Density of states near the Fermi level and defect formation energy of hydrogen interstitials from calculation

Calculations with VASP at the PBEsol level yielded the density of states near the Fermi level and defect formation energy reported below for 15 hydrogen interstitials.

| crystal | crystal structure | defect | DOS within 0.4 eV of the Fermi level (states/eV per atom) | defect formation energy (eV) |
|---|---|---|---|---|
| HfCo2 | cubic Laves | H interstitial, cell of 25 atoms | 1.2 | 0.09 |
| Ti | hcp | H interstitial, cell of 37 atoms | 1.2 | -0.58 |
| Zr4Pd2O | Fd-3m | H interstitial, cell of 29 atoms | 0.9 | -0.47 |
| VGe3 | Pm-3n | H interstitial, cell of 33 atoms | 0.6 | 0.67 |
| NiTe | NiAs type | H interstitial, cell of 33 atoms | 0.6 | 0.91 |
| ZrTiH2 | Pmmm | H interstitial, cell of 33 atoms | 0.6 | -0.84 |
| Ti3NbSi3Ge | Pm | H interstitial, cell of 33 atoms | 0.6 | 0.03 |
| AgW3 | Cu3Au type | H interstitial, cell of 33 atoms | 0.5 | -0.12 |
| In | R-3m | H interstitial, cell of 28 atoms | 0.4 | 0.81 |
| ThIrSi3 | I4mm | H interstitial, −2% biaxial strain in the (001) plane, cell of 26 atoms | 0.4 | 0.81 |
| HfTaNbC3 | P3m1 | H interstitial, cell of 25 atoms | 0.3 | 1.40 |
| Zr3TaC4 | R-3m | H interstitial, cell of 33 atoms | 0.2 | 0.70 |
| Hf3C2N | Immm | H interstitial, cell of 31 atoms | 0.2 | 1.25 |
| SrZn2Sb2 | P-3m1 | H interstitial, cell of 31 atoms | 0.1 | 1.13 |
| MoB4 | Immm | H interstitial, cell of 41 atoms | 0.1 | 1.18 |

Of all entries, the H interstitial in HfTaNbC3 shows the highest defect formation energy, 1.40 eV, and the H interstitial in ZrTiH2 the lowest, -0.84 eV. Across the table, the density of states near the Fermi level generally runs opposite to the defect formation energy: where the defect formation energy is higher, the density of states near the Fermi level is usually lower.

Not all pairs follow the trend. For the H interstitial in HfCo2, the defect formation energy is higher than for the H interstitial in ZrTiH2 (0.09 eV against -0.84 eV), while the density of states near the Fermi level of the H interstitial in HfCo2 (1.2 states/eV per atom) is higher than that of the H interstitial in ZrTiH2 (0.6 states/eV per atom). The 3 crystals that contain titanium have a mean defect formation energy of -0.46 eV, while the remaining ones average 0.70 eV.